## Crystals of space group Cmmm that contain oxygen: shear modulus, formation energy, mean nearest-neighbour distance and bulk modulus

This table holds calculated shear modulus, formation energy, mean nearest-neighbour distance and bulk modulus for 9 crystals of space group Cmmm that contain oxygen. The method was SevenNet-l3i5, and the program was SevenNet 0.13.0.

```
crystal     shear modulus (GPa)  formation energy (eV/atom)  mean nearest-neighbour distance (Å)  bulk modulus (GPa)
LaTaO4                    53.34                       -3.03                                2.067               151.0
TaNb3O8                   67.84                       -2.46                                2.022               233.2
YNbO4                     68.60                       -2.94                                2.051               165.4
NbRuO4                    71.15                       -1.76                                2.026               238.9
Ba2SrNb3O9                74.14                       -2.76                                2.232               168.2
Y3TaO7                    83.66                       -3.35                                2.111               157.2
Ba3Zr2HfO9                91.47                       -3.28                                2.285               151.4
NbPO4                    100.53                       -1.93                                1.779               290.4
SnSiO4                   122.03                       -2.00                                1.849               215.9
```

The formation energy is highest for NbRuO4 and lowest for Y3TaO7. The two values are -1.76 eV/atom and -3.35 eV/atom. In most cases, where the bulk modulus is higher, the formation energy is higher. Compare Y3TaO7 and LaTaO4. Y3TaO7 has the higher bulk modulus, 157.2 GPa against 151.0 GPa. Its formation energy, -3.35 eV/atom, is still lower than the -3.03 eV/atom of LaTaO4. Mean formation energy: -2.37 eV/atom for the 5 crystals that contain niobium, -2.92 eV/atom for the others.